The table below lists band gap, electron affinity and ionisation energy for 10 films with (001) faces, calculated with WC in Quantum ESPRESSO. Structures were not relaxed at this level but taken from an r2SCAN relaxation.

```
crystal        crystal structure    film  band gap (eV)  electron affinity (eV)  ionisation energy (eV)
HfMoN2O2(001)               C2/m  13.0 Å          1.219                   5.810                   7.029
Ta2O5(001)                  C2/c   8.0 Å          3.050                   5.291                   8.342
ZnWO4(001)                  P2/c  12.3 Å          2.747                   4.977                   7.724
MoPbO4(001)               I4_1/a  12.0 Å          2.659                   4.388                   7.047
CaMoO4(001)               I4_1/a   5.7 Å          3.631                   3.686                   7.317
BiPO4(001)                  Cmcm  10.8 Å          3.848                   3.360                   7.208
SrZrO3(001)                 Pnma   8.6 Å          3.517                   2.258                   5.775
Li4PH(001)                I4_1/a  12.1 Å          1.317                   2.050                   3.367
MgO(001)               rock salt   4.2 Å          3.461                   1.805                   5.266
NaH(001)               rock salt  21.5 Å          3.268                   0.872                   4.139
```

The largest electron affinity in the table belongs to HfMoN2O2(001) (5.810 eV), the smallest to NaH(001) (0.872 eV). Sorting by electron affinity roughly sorts by ionisation energy as well, with a larger electron affinity usually meaning a higher ionisation energy. HfMoN2O2(001) and CaMoO4(001) do not fit the tendency. The electron affinity of HfMoN2O2(001) is larger (5.810 eV against 3.686 eV), while its ionisation energy is lower (7.029 eV against 7.317 eV). 3 of the crystals contain molybdenum. Their mean electron affinity is 4.628 eV, compared with 2.945 eV for the rest.